**Table of density and mean nearest-neighbour distance for crystals that contain zirconium**

The table below lists density and mean nearest-neighbour distance for 16 crystals that contain zirconium. These are calculated values, obtained with PW91 using Quantum ESPRESSO. The mean atomic mass column comes from the chemical formula alone, not from the calculations.

\begin{tabular}{lrrrr}
\hline
crystal & structure & mean atomic mass (u) & density (g/cm³) & mean nearest-neighbour distance (Å) \\
\hline
ZrTaC2 & P4/mmm & 74.0 & 10.2 & 2.28 \\
ZrTaC2 & P-6m2 & 74.0 & 10.2 & 2.27 \\
ZrHfCN & P4/mmm & 73.9 & 9.9 & 2.31 \\
ZrHfC2 & P-6m2 & 73.4 & 9.5 & 2.33 \\
ZrHfO4 & P-4m2 & 55.6 & 8.1 & 2.07 \\
PbZrO3 & P4mm & 69.3 & 7.7 & 2.15 \\
Zr4CN3 & Pm-3m & 52.4 & 7.0 & 2.31 \\
Zr2CN & P4/mmm & 52.1 & 6.9 & 2.32 \\
Zr4C3N & Pm-3m & 51.9 & 6.7 & 2.34 \\
ZrVC2 & P4/mmm & 41.5 & 6.2 & 2.21 \\
BaZrO3 & cubic perovskite & 55.3 & 6.1 & 2.29 \\
ZrO2 & P4\_2/nmc & 41.1 & 5.9 & 2.08 \\
ZrTiC2 & P4/mmm & 40.8 & 5.8 & 2.26 \\
ZrGeO4 & Cmmm & 38.0 & 5.5 & 1.96 \\
ZrSiC2 & P4/mmm & 35.8 & 5.2 & 2.24 \\
ZrBe5 & R32 & 22.7 & 3.2 & 2.32 \\
\hline
\end{tabular}

The mean density is 9.2 g/cm³ for the 3 crystals that contain hafnium and 6.7 g/cm³ for all the others. Crystals with a higher density tend to have a higher mean atomic mass as well, though this is a tendency rather than a strict rule. Zr2CN goes against this. Its density is higher than that of BaZrO3 (6.9 g/cm³ against 6.1 g/cm³), yet its mean atomic mass is lower (52.1 u against 55.3 u). Although BaZrO3 has the heavier atoms, it is less dense than Zr2CN. This comes down to volume. Each atom in BaZrO3 occupies 15.111 Å³, compared with 12.581 Å³ in Zr2CN, and the larger volume more than offsets the higher mass.